# Computed longitudinal speed of sound, birefringence and Poisson's ratio across crystals of space group R3

Here we look at 15 crystals of space group R3. Their longitudinal speed of sound, birefringence and Poisson's ratio were calculated in the unnamed code with PBEsol, and the table below shows the results.

| crystal | longitudinal speed of sound (km/s) | birefringence, extraordinary less ordinary index | Poisson's ratio |
|---|---|---|---|
| Mg6Se5S | 4.7 | 0.032 | 0.361 |
| ScIn3O6 | 6.3 | -0.070 | 0.328 |
| MgTiZnSnO6 | 6.6 | -0.215 | 0.326 |
| Sc2GaInO6 | 7.3 | -0.058 | 0.316 |
| Hf3Si3N8 | 5.8 | -0.068 | 0.301 |
| TiZn2GeO6 | 7.5 | -0.051 | 0.299 |
| MgSc2HfO6 | 7.0 | -0.070 | 0.297 |
| Lu2MgHfO6 | 5.3 | -0.058 | 0.289 |
| LiTa2AgO6 | 5.2 | -0.013 | 0.285 |
| Mg2HfTiO6 | 6.9 | -0.210 | 0.282 |
| Zn4SiGe3O12 | 7.7 | -0.023 | 0.279 |
| YAl3O6 | 8.6 | -0.041 | 0.271 |
| MgHfAl2O6 | 7.3 | -0.050 | 0.268 |
| Zn4Si3GeO12 | 8.5 | -0.026 | 0.264 |
| Mg2SiGeO6 | 8.7 | -0.075 | 0.253 |

A plot of the birefringence against the Poisson's ratio would show the points scattered without a clear trend. Although the Poisson's ratio of Mg2HfTiO6 (0.282) is close to that of Zn4SiGe3O12 (0.279), the birefringence is -0.210 for Mg2HfTiO6 and -0.023 for Zn4SiGe3O12. The birefringence is highest for Mg6Se5S, at 0.032, and lowest for MgTiZnSnO6, at -0.215.